# Point defects in crystals that contain arsenic, with calculated distance to the site's neighbours, change in volume per atom and substitution energy

For 13 point defects in crystals that contain arsenic, the distance to the site's neighbours, change in volume per atom and substitution energy were calculated with MACE-MPA-0, using MACE. The results are given in the following table.

```
crystal        crystal structure                      defect  mean distance to neighbours (Å)  change in volume (%)  substitution energy (eV)
AlGa7As8                      Pm   N-doped, cell of 32 atoms                             2.08                  -3.6                     0.988
In3AsPN                     P3m1   C-doped, cell of 24 atoms                             2.31                   0.4                     1.483
CuPtAsS2                  Cmc2_1  Ni-doped, cell of 30 atoms                             2.41                  -1.2                     0.685
Al2Ga3As5                   Imm2  Si-doped, cell of 30 atoms                             2.42                  -1.2                     0.778
Ga2SbAs                     Pmm2  Ge-doped, cell of 24 atoms                             2.47                   0.1                     0.723
InAs                 zinc blende   P-doped, cell of 32 atoms                             2.60                  -0.8                     0.019
Al3Ga2SbAs4                  R3m  Cd-doped, cell of 30 atoms                             2.65                   1.9                     0.591
Al2AsP                      P3m1  Sn-doped, cell of 36 atoms                             2.66                   1.2                     1.871
GaIn3As4                   P-43m  Sn-doped, cell of 32 atoms                             2.70                   1.6                     0.872
Al4Ga2Sb3As2P                 Pm  Sn-doped, cell of 24 atoms                             2.70                   1.8                     0.678
GaAs                    wurtzite  Pb-doped, cell of 48 atoms                             2.72                   1.4                     1.319
Ga2InSb2As                  P3m1  Sn-doped, cell of 24 atoms                             2.74                  -0.1                     0.499
GaInSbAs                    Pmm2  Pb-doped, cell of 32 atoms                             2.88                   2.2                     0.815
```

Among these crystals the distance to the site's neighbours is largest for Pb-doped GaInSbAs (2.88 Å) and smallest for N-doped AlGa7As8 (2.08 Å). A larger change in volume per atom mostly goes together with a larger distance to the site's neighbours in this table. Against the tendency, Cd-doped Al3Ga2SbAs4 shows a larger change in volume per atom than Sn-doped Ga2InSb2As (1.9 % against -0.1 %) together with a smaller distance to the site's neighbours (2.65 Å against 2.74 Å). The tendency is broken by C-doped In3AsPN and P-doped InAs as well. The change in volume per atom is larger for C-doped In3AsPN (0.4 %) than for P-doped InAs (-0.8 %), while the distance to the site's neighbours of C-doped In3AsPN (2.31 Å) is smaller than the distance to the site's neighbours of P-doped InAs (2.60 Å). For the 5 entries that contain antimony, the mean distance to the site's neighbours comes to 2.69 Å. The rest of the table averages 2.49 Å. The defects are neutral, and their energies refer to atoms exchanged with the pure elements.